Below are the maximum zone-centre phonon frequency without LO shift and Debye temperature of 11 crystals of two elements. All values come from PBEsol calculations run in the unnamed code.

```
crystal             max. phonon at Γ, no LO shift (cm⁻¹)  elastic Debye temperature (K)
TaMo2 (I4/mmm)                                     275.6                            397
Ge7Pb (Pmm2)                                       273.7                            277
MnAl3 (Cu3Au type)                                 383.6                            569
Pd8Mo (I4/mmm)                                     219.7                            351
ThB12 (Fm-3m)                                      970.3                            999
Ta2Br (C2/m)                                       186.9                            266
Cu3N (ReO3 type)                                   672.6                            364
TiW4 (R-3m)                                        292.8                            355
HfO2 (Pca2_1)                                      725.5                            490
ThZn2 (P6/mmm)                                     195.1                            245
Ta8Co (I4/mmm)                                     182.4                            272
```

The maximum zone-centre phonon frequency without LO shift and the Debye temperature mostly move together here. A crystal with a higher maximum zone-centre phonon frequency without LO shift usually also has a higher Debye temperature. For ThZn2 against Ta8Co it works the other way: the higher maximum zone-centre phonon frequency without LO shift belongs to ThZn2 (195.1 cm⁻¹ against 182.4 cm⁻¹), but the Debye temperature of ThZn2 is lower (245 K against 272 K). Of all the crystals listed, ThB12 has the highest Debye temperature at 999 K, while ThZn2 has the lowest at 245 K.